Below, 7 crystals that contain copper are compared by their density of states near the Fermi level and volume per atom. Every entry is a calculated result, obtained with r2SCAN in VASP.

\begin{tabular}{lrr}
\hline
crystal & DOS within 0.2 eV of the Fermi level (states/eV per atom) & volume per atom (Å³) \\
\hline
CaCu2Sn2 (Cmcm) & 0.33 & 21.4 \\
CdCu2Pb (Heusler) & 0.29 & 18.1 \\
Mg3Cu3P4 (P-43m) & 0.50 & 17.7 \\
ZrCu (Cmcm) & 0.91 & 17.4 \\
NiCuPd4Sn2 (Pmmm) & 0.39 & 15.2 \\
Al5CuPt (Cm) & 0.31 & 15.1 \\
ZnCuSi2O6 (R3) & 0.35 & 8.9 \\
\hline
\end{tabular}

In this table, the volume per atom and the density of states near the Fermi level show no clear relation. The volume per atom ranges from 8.9 Å³ for ZnCuSi2O6 to 21.4 Å³ for CaCu2Sn2.